Crystals that contain iodine and their calculated minimum direct gap and maximum zone-centre phonon frequency without LO shift

For 15 crystals that contain iodine, the minimum direct gap and maximum zone-centre phonon frequency without LO shift given here were obtained from PBEsol calculations carried out with Quantum ESPRESSO. The mean atomic mass needs no calculation of the crystal and is obtained from the formula alone.

```json
[
  {"crystal": "CsPbI2Br", "structure": "P4/mmm", "minimum direct gap (eV)": 1.2, "mean atomic mass (u)": 135, "max. phonon at Γ, no LO shift (cm⁻¹)": 99.6},
  {"crystal": "Ba2PI", "structure": "R-3m", "minimum direct gap (eV)": 1.1, "mean atomic mass (u)": 108, "max. phonon at Γ, no LO shift (cm⁻¹)": 207.0},
  {"crystal": "La2I3Br3", "structure": "P-6", "minimum direct gap (eV)": 2.6, "mean atomic mass (u)": 112, "max. phonon at Γ, no LO shift (cm⁻¹)": 143.7},
  {"crystal": "RbI", "structure": "rock salt", "minimum direct gap (eV)": 3.8, "mean atomic mass (u)": 106, "max. phonon at Γ, no LO shift (cm⁻¹)": 73.7},
  {"crystal": "CsKIBr", "structure": "P4mm", "minimum direct gap (eV)": 4.0, "mean atomic mass (u)": 95, "max. phonon at Γ, no LO shift (cm⁻¹)": 92.8},
  {"crystal": "AgI", "structure": "rock salt", "minimum direct gap (eV)": 2.5, "mean atomic mass (u)": 117, "max. phonon at Γ, no LO shift (cm⁻¹)": 67.8},
  {"crystal": "K2PtI6", "structure": "P4/mnc", "minimum direct gap (eV)": 0.8, "mean atomic mass (u)": 115, "max. phonon at Γ, no LO shift (cm⁻¹)": 183.6},
  {"crystal": "SrICl", "structure": "half-Heusler", "minimum direct gap (eV)": 4.1, "mean atomic mass (u)": 83, "max. phonon at Γ, no LO shift (cm⁻¹)": 120.4},
  {"crystal": "Ba2IN", "structure": "R-3m", "minimum direct gap (eV)": 1.0, "mean atomic mass (u)": 104, "max. phonon at Γ, no LO shift (cm⁻¹)": 333.3},
  {"crystal": "Hg2IBr", "structure": "I4mm", "minimum direct gap (eV)": 2.2, "mean atomic mass (u)": 152, "max. phonon at Γ, no LO shift (cm⁻¹)": 196.1},
  {"crystal": "Ca2SbI", "structure": "P3m1", "minimum direct gap (eV)": 1.9, "mean atomic mass (u)": 82, "max. phonon at Γ, no LO shift (cm⁻¹)": 212.9},
  {"crystal": "Zn2PI", "structure": "P3m1", "minimum direct gap (eV)": 0.7, "mean atomic mass (u)": 72, "max. phonon at Γ, no LO shift (cm⁻¹)": 353.3},
  {"crystal": "CsCdI2Br", "structure": "Pmmm", "minimum direct gap (eV)": 1.3, "mean atomic mass (u)": 116, "max. phonon at Γ, no LO shift (cm⁻¹)": 159.4},
  {"crystal": "Li4PbSe2I2", "structure": "P4/mmm", "minimum direct gap (eV)": 0.8, "mean atomic mass (u)": 72, "max. phonon at Γ, no LO shift (cm⁻¹)": 434.0},
  {"crystal": "K3BaSe2I", "structure": "P4/mmm", "minimum direct gap (eV)": 1.0, "mean atomic mass (u)": 77, "max. phonon at Γ, no LO shift (cm⁻¹)": 157.5}
]
```

There is a general tendency for the maximum zone-centre phonon frequency without LO shift to be lower in crystals whose minimum direct gap is larger. Ca2SbI and K3BaSe2I go against this: Ca2SbI has the larger minimum direct gap of the two (1.9 eV against 1.0 eV), yet its maximum zone-centre phonon frequency without LO shift is higher (212.9 cm⁻¹ against 157.5 cm⁻¹). Of all the crystals in the table, SrICl shows the largest minimum direct gap (4.1 eV) and Zn2PI the smallest (0.7 eV).